Listed here are the maximum shift of a host atom and density of states near the Fermi level of 11 point defects in crystals that contain silicon, each value calculated with PBEsol in Quantum ESPRESSO 7.5.

```
crystal   crystal structure                                              defect  max. shift of a host atom (Å)  DOS within 0.4 eV of the Fermi level (states/eV per atom)
BaSi2                P6/mmm                   Si interstitial, cell of 37 atoms                          0.418                                                       0.52
BaSi                   Cmcm                        Si vacancy, cell of 27 atoms                          0.157                                                       0.51
HfSi2                  Cmcm                        Hf vacancy, cell of 29 atoms                          0.219                                                       0.23
Si4Ge3C               P-43m                    C interstitial, cell of 33 atoms                          0.696                                                       0.21
CoSi2              fluorite                        Si vacancy, cell of 23 atoms                          0.015                                                       0.44
ZrCo2Si2             I4/mmm                        Co vacancy, cell of 24 atoms                          0.252                                                       0.57
CoAgSi4                R-3m  Co-on-Si antisite (10-fold site), cell of 24 atoms                          0.275                                                       0.43
Ti5V3Si8               Cmmm          Ti vacancy (site 1 of 3), cell of 31 atoms                          0.141                                                       0.70
IrSi2              fluorite                   Ir interstitial, cell of 49 atoms                          0.108                                                       0.32
ZrTiSi4                Amm2                 Zr-on-Ti antisite, cell of 30 atoms                          0.067                                                       0.27
Zr3W2Si3           P6_3/mcm                        Si vacancy, cell of 31 atoms                          0.612                                                       0.54
```

In these data the maximum shift of a host atom shows no clear dependence on the density of states near the Fermi level.